We start from 15 crystals that contain tin. For each of them the table gives the maximum zone-centre phonon frequency without LO shift, mean nearest-neighbour distance and shear modulus, calculated at the PET-OMat-S level with UPET 0.3.1.

\begin{tabular}{lrrrr}
\hline
crystal & structure & max. phonon at Γ, no LO shift (cm⁻¹) & mean nearest-neighbour distance (Å) & shear modulus (GPa) \\
\hline
Mg4SiSn3As8 & P3m1 & 388.48 & 2.527 & 15.40 \\
MgSnAs2 & R3m & 304.42 & 2.616 & 17.60 \\
Ga3Sn & Cm & 212.39 & 2.598 & 18.39 \\
CuAg2Sn & Pmn2\_1 & 160.26 & 2.855 & 18.75 \\
Cu2AgAuSn2 & I4mm & 167.49 & 2.724 & 25.75 \\
Mn2FeSn & Heusler & 254.02 & 2.664 & 30.26 \\
Cd2Ni3Sn2 & C2/m & 221.00 & 2.577 & 31.18 \\
CoCu2Sn & P4mm & 206.61 & 2.553 & 34.11 \\
Ni3Cu2AgSn2 & Pmm2 & 226.71 & 2.639 & 35.57 \\
Co2Pt2SiSn3 & Pm & 278.20 & 2.516 & 45.49 \\
TiMn5Sn2 & Amm2 & 283.26 & 2.531 & 48.81 \\
Ta6GeSn & Pm-3 & 209.16 & 2.685 & 50.28 \\
Ge4SnC3 & P3m1 & 792.43 & 1.992 & 58.50 \\
Li2WSnO6 & R3 & 830.49 & 1.967 & 88.28 \\
Si4GeSnC4 & Imm2 & 740.80 & 1.991 & 91.19 \\
\hline
\end{tabular}

No crystal in the table exceeds CuAg2Sn in mean nearest-neighbour distance (2.855 Å), and none falls below Li2WSnO6 (1.967 Å). Compare the maximum zone-centre phonon frequency without LO shift with the mean nearest-neighbour distance: where the first is higher, the second is usually smaller. Mn2FeSn and CoCu2Sn go against this. The maximum zone-centre phonon frequency without LO shift is higher for Mn2FeSn (254.02 cm⁻¹) than for CoCu2Sn (206.61 cm⁻¹), whereas the mean nearest-neighbour distance of Mn2FeSn, 2.664 Å, is larger than that of CoCu2Sn, 2.553 Å.

A calculation like this cannot show that a crystal can be made, and some of the crystals listed have so far existed only on paper.